**Calculated density and volume per atom for crystals of space group I-4**

I ran PET-OMat-S+D3(BJ) calculations in UPET for 8 crystals of space group I-4, and the table collects their density and volume per atom.

| crystal | density (g/cm³) | volume per atom (Å³) |
|---|---|---|
| Hg5Te4Se | 7.777 | 34.00 |
| ZnCd2HgTe4 | 6.287 | 33.05 |
| SiGeSn4C4 | 6.271 | 16.51 |
| MgZnCdHgTe4 | 5.810 | 32.62 |
| AlGaCu2Se4 | 5.208 | 21.51 |
| Cd2GeSnP4 | 4.728 | 23.71 |
| Ga4InP5 | 4.308 | 21.14 |
| TiSi5N8 | 3.533 | 10.08 |

The largest volume per atom in the table belongs to Hg5Te4Se (34.00 Å³), the smallest to TiSi5N8 (10.08 Å³). Crystals with a larger volume per atom mostly have a higher density as well, though not in every case. Cd2GeSnP4 does not fit the trend. Compared with SiGeSn4C4, its volume per atom is larger (23.71 Å³ against 16.51 Å³), while its density is lower (4.728 g/cm³ against 6.271 g/cm³). Density is the mean atomic mass divided by the volume per atom. With mass in u and volume in Å³, multiplying by 1.6605 gives g/cm³. Mean volume per atom: 33.22 Å³ for the 3 crystals that contain tellurium, 18.59 Å³ for all others.